The table lists bulk modulus, mean nearest-neighbour distance and band gap for 12 crystals that contain gallium. All values were calculated with PBE+D3 in CP2K 2026.2. Band gaps from PBE+D3 are typically too small compared with measurement.

```
crystal        structure  bulk modulus (GPa)  mean nearest-neighbour distance (Å)  band gap (eV)
Li3Ga              Fm-3m                26.2                               2.7149          0.000
AlGaH6              Imma                32.9                               1.7283          1.153
Ga2SeS             P-6m2                36.3                               2.4188          0.904
GaBi         zinc blende                40.7                               2.7758          0.000
GaInAs2            P-4m2                57.3                               2.5433          0.000
Al2Ga3Sb3P2         Imm2                58.6                               2.4756          0.318
GaAs         zinc blende                64.3                               2.4807          0.212
Ga4SbP3            P-43m                68.5                               2.4330          0.253
GaP          zinc blende                78.2                               2.3721          1.600
GaAlAs2           P4/mmm                79.7                               2.6546          0.000
GaAlP2            P4/mmm                97.6                               2.5402          0.000
LuGa3O6               Cm               141.4                               1.9124          2.111
```

Split the table by whether the crystals contain arsenic. The 3 that do have a mean band gap of 0.071 eV. The others have a mean of 0.704 eV. In most pairs of crystals, the one with the larger band gap has the smaller mean nearest-neighbour distance. One exception is Al2Ga3Sb3P2. Its band gap of 0.318 eV exceeds the 0.253 eV of Ga4SbP3. Its mean nearest-neighbour distance, 2.4756 Å, is nevertheless larger than the 2.4330 Å of Ga4SbP3.